Tin-doped crystals that contain tellurium: change in volume per atom, distance to the site's neighbours and density of states near the Fermi level

Listed below are 6 tin-doped crystals that contain tellurium with their change in volume per atom, distance to the site's neighbours and density of states near the Fermi level. The values were calculated in the unnamed plane-wave code at the PBEsol level.

\begin{tabular}{lrrrrr}
\hline
crystal & crystal structure & defect & change in volume (\%) & mean distance to neighbours (Å) & DOS within 0.4 eV of the Fermi level (states/eV per atom) \\
\hline
Hf2SiGeTe2 & P-4m2 & Sn-doped, cell of 24 atoms & 6.44 & 2.97 & 0.280 \\
Ga3Te4 & I4\_1/amd & Sn-doped, cell of 28 atoms & 1.93 & 3.01 & 0.328 \\
MnGaCu2Te4 & I-4 & Sn-doped, cell of 32 atoms & 1.66 & 2.80 & 0.285 \\
InTe & rock salt & Sn-doped, cell of 32 atoms & 0.42 & 3.10 & 0.433 \\
Bi2TeO2 & I4/mmm & Sn-doped, cell of 25 atoms & 0.36 & 2.29 & 0.202 \\
GeSb2Te4 & R-3m & Sn-doped, cell of 28 atoms & 0.28 & 3.06 & 0.415 \\
\hline
\end{tabular}

The calculated density of states near the Fermi level was highest for Sn-doped InTe (0.433 states/eV per atom) and lowest for Sn-doped Bi2TeO2 (0.202 states/eV per atom). The density of states near the Fermi level tended to follow the distance to the site's neighbours. Crystals whose distance to the site's neighbours was larger generally showed a higher density of states near the Fermi level. One counterexample was Sn-doped Hf2SiGeTe2, whose distance to the site's neighbours of 2.97 Å was larger than that of Sn-doped MnGaCu2Te4, at 2.80 Å. Its density of states near the Fermi level, 0.280 states/eV per atom, was nevertheless lower than the 0.285 states/eV per atom found for Sn-doped MnGaCu2Te4.